The Debye temperature and minimum optical phonon frequency shown below were computed for 20 crystals of space group C2/m using MACE-MPA-0 in MACE. Unlike the other columns, the mean atomic mass is fixed by the formula and needs no calculation.

```
crystal     elastic Debye temperature (K)  mean atomic mass (u)  min. optical phonon at Γ (cm⁻¹)
Sc3AlN4                             883.6                    27                              183
Ti2VCrC4                            920.4                    31                              155
Li2GaInO4                           492.3                    33                              142
Zr2NbAl9                            614.1                    43                              135
Zr5CN4                              660.0                    52                              129
Co3Pt2                              375.7                   113                              119
TiNbSi4                             591.7                    42                              112
Ta2NbAl9                            569.7                    58                              109
Zr4Cr3N7                            592.8                    44                              107
Zr4VCr2N7                           589.0                    44                              107
FeNiRu2                             464.7                    79                               99
MnNi2Pt                             367.0                    92                               97
Co2NiPdSi8                          410.9                    42                               69
FeAu3                               181.4                   162                               55
Sr2HfTaO6                           350.8                    63                               49
GaIn2Te3                            175.6                   114                               36
SnPb5Te6                            165.9                   160                               25
Ge7TeSe6                            277.8                    79                              -45
In3Ag5O4                            124.3                    79                              -51
Li4MgPbO4                           417.4                    32                             -112
```

Of all entries, Sc3AlN4 shows the highest minimum optical phonon frequency and Li4MgPbO4 the lowest. In most cases, a crystal with a higher Debye temperature than another also has a higher minimum optical phonon frequency. Among the departures from this tendency is Li4MgPbO4. Its Debye temperature of 417.4 K exceeds the 181.4 K of FeAu3, whereas its minimum optical phonon frequency (-112 cm⁻¹) is lower than the 55 cm⁻¹ found for FeAu3. Some of the phonon frequencies listed in the table are negative. By the usual convention these are imaginary frequencies, and their presence shows that the structure, as given, is not stable. These results do not establish that each crystal can actually be made. Some of the structures considered exist only on paper.